Calculated with MACE-MPA-0 in MACE, the volume per atom, density, bulk modulus and Debye temperature of 7 crystals of space group Im-3m are collected in the table below.

| crystal | volume per atom (Å³) | density (g/cm³) | bulk modulus (GPa) | elastic Debye temperature (K) |
|---|---|---|---|---|
| Ta3NbRh12 | 14.887 | 13.0 | 280 | 454 |
| Ta3Mo5 | 16.582 | 12.8 | 285 | 353 |
| Ta4Co7Ge6 | 13.460 | 11.4 | 200 | 415 |
| Ga4Fe | 16.700 | 6.7 | 92 | 398 |
| Ga4Co | 16.882 | 6.6 | 88 | 344 |
| Cs4SnPb3Br12 | 42.921 | 4.3 | 20 | 131 |
| Ti3NbAl12 | 15.594 | 3.7 | 118 | 539 |

Crystals with a larger volume per atom mostly have a lower Debye temperature. The tendency does not hold for Ti3NbAl12 and Ta4Co7Ge6. Of the two, Ti3NbAl12 has the larger volume per atom (15.594 Å³ against 13.460 Å³), while its Debye temperature is higher: 539 K against 415 K. Of all entries, Ti3NbAl12 shows the highest Debye temperature and Cs4SnPb3Br12 the lowest, with 539 K and 131 K respectively.